**Computed density, density of states near the Fermi level and mean nearest-neighbour distance of selected crystals of space group P-6m2**

This table reports calculated density, density of states near the Fermi level and mean nearest-neighbour distance for 14 crystals of space group P-6m2. The calculations used PBEsol in VASP.

| crystal | density (g/cm³) | DOS within 0.2 eV of the Fermi level (states/eV per atom) | mean nearest-neighbour distance (Å) |
|---|---|---|---|
| Ni4GeSn | 9.44 | 0.62 | 2.41 |
| CrMoN2 | 8.14 | 0.64 | 2.07 |
| Co3Pt2Re3 | 17.82 | 0.97 | 2.58 |
| ZnPbS2 | 5.48 | 0.13 | 2.66 |
| HfIn2CdO6 | 7.44 | 0.11 | 2.07 |
| MgBe3 | 1.85 | 0.15 | 2.34 |
| ScVAlC | 4.03 | 0.51 | 2.29 |
| CrMo3N4 | 8.79 | 0.52 | 2.10 |
| LaPtSb | 10.23 | 0.45 | 2.86 |
| Zr4AlInN2 | 6.70 | 0.38 | 2.45 |
| MnFe7 | 9.39 | 1.20 | 2.38 |
| ZrHfNi6 | 10.33 | 0.25 | 2.49 |
| La2CuP2Se | 4.53 | 0.82 | 2.53 |
| Al3Co | 4.14 | 0.61 | 2.51 |

No clear relation between density and mean nearest-neighbour distance is apparent in this table.

It should be kept in mind that such calculations do not show whether every crystal listed can be made. Some have so far been described only on paper.